## Computed mean nearest-neighbour distance and formation energy, crystals of space group Imm2 that contain germanium

For 8 crystals of space group Imm2 that contain germanium, the table shows mean nearest-neighbour distance and formation energy. These are results of MACE-MPA-0 calculations run in MACE 0.3.16. Mean atomic mass is not a calculated result. It follows from the formula.

| crystal | mean nearest-neighbour distance (Å) | mean atomic mass (u) | formation energy (eV/atom) |
|---|---|---|---|
| SiGeSn2O8 | 1.8745 | 39 | -1.9687 |
| Cu2GeSe3 | 2.4136 | 73 | -0.2532 |
| SiGeSn2Se8 | 2.5453 | 81 | -0.0653 |
| Si3GeSn2 | 2.5098 | 66 | 0.1181 |
| Lu2Al2SiGe | 2.6114 | 84 | -0.4896 |
| CoNi3Si3Ge | 2.3573 | 49 | -0.3794 |
| Ba2Ge3 | 2.8706 | 99 | -0.4722 |
| SiGeSn2S8 | 2.3418 | 50 | -0.1406 |

Crystals with a larger mean nearest-neighbour distance mostly have a higher mean atomic mass as well. Not every pair follows the tendency. Si3GeSn2 has a larger mean nearest-neighbour distance than Cu2GeSe3 (2.5098 Å and 2.4136 Å), but its mean atomic mass is lower (66 u and 73 u). Of the crystals listed, Ba2Ge3 has the largest mean nearest-neighbour distance (2.8706 Å). The smallest belongs to SiGeSn2O8 (1.8745 Å). These calculations say nothing about whether each crystal can be made. Some have only ever existed on paper.